### Calculated mean nearest-neighbour distance, elastic constant C44 and Debye temperature of crystals of the Cu3Au type

10 crystals of the Cu3Au type are listed below with their mean nearest-neighbour distance, elastic constant C44 and Debye temperature. All values were calculated with PBEsol in VASP.

| crystal | mean nearest-neighbour distance (Å) | C44 (GPa) | elastic Debye temperature (K) |
|---|---|---|---|
| Sc3In | 3.155 | 44 | 326.8 |
| MgZr3 | 3.126 | 57 | 329.6 |
| Zr3Ga | 3.038 | 77 | 343.8 |
| ScGa3 | 2.863 | 42 | 343.0 |
| ZrPd3 | 2.806 | 106 | 382.5 |
| GaPt3 | 2.750 | 112 | 308.1 |
| Ru3Mo | 2.693 | 241 | 534.2 |
| Mn3Pd | 2.529 | 221 | 604.5 |
| Ni3Ru | 2.507 | 152 | 485.1 |
| NiCu3 | 2.500 | 98 | 379.4 |

Of all entries, Mn3Pd shows the highest Debye temperature (604.5 K) and GaPt3 the lowest Debye temperature (308.1 K). A higher elastic constant C44 mostly goes with a higher Debye temperature in this table. GaPt3 has a higher elastic constant C44 than Zr3Ga (112 GPa against 77 GPa). Its Debye temperature is nevertheless lower: 308.1 K against 343.8 K. Of the listed crystals, 3 contain gallium. Their mean Debye temperature is 331.6 K, against 434.6 K for the remainder.